For 12 crystals that contain oxygen, the minimum direct gaps were calculated with AM05 using Quantum ESPRESSO 7.5, and the results are collected in the table below. The crystal structures used in these calculations had previously been relaxed with r2SCAN. It should be kept in mind that the mean atomic mass follows from the formula and is therefore not an outcome of the calculations.

| crystal | structure | minimum direct gap (eV) | mean atomic mass (u) |
|---|---|---|---|
| HfO2 | Pca2_1 | 4.6 | 70 |
| CsIO3 | R3m | 3.1 | 62 |
| NaAuRe2O8 | I-4 | 1.3 | 60 |
| Sb2O3 | P-3m1 | 0.7 | 58 |
| BiVO4 | I4_1/amd | 2.6 | 54 |
| RbIO3 | R3m | 2.8 | 52 |
| Zn4CdO5 | I-4m2 | 0.3 | 45 |
| KIO3 | R3m | 2.5 | 43 |
| CaTiMoO6 | P312 | 2.8 | 31 |
| TiO2 | Pbcn | 2.7 | 27 |
| MgTiO3 | Cm | 2.7 | 24 |
| LiCNO | R3m | 5.0 | 12 |

For the crystals considered here, the mean atomic mass and the minimum direct gap vary largely independently of each other. Among these crystals, the minimum direct gap is largest for LiCNO (5.0 eV) and smallest for Zn4CdO5 (0.3 eV). In the sequence KIO3 2.5 eV, RbIO3 2.8 eV, CsIO3 3.1 eV, where only one element changes down a group, each step brings a rise in the minimum direct gap.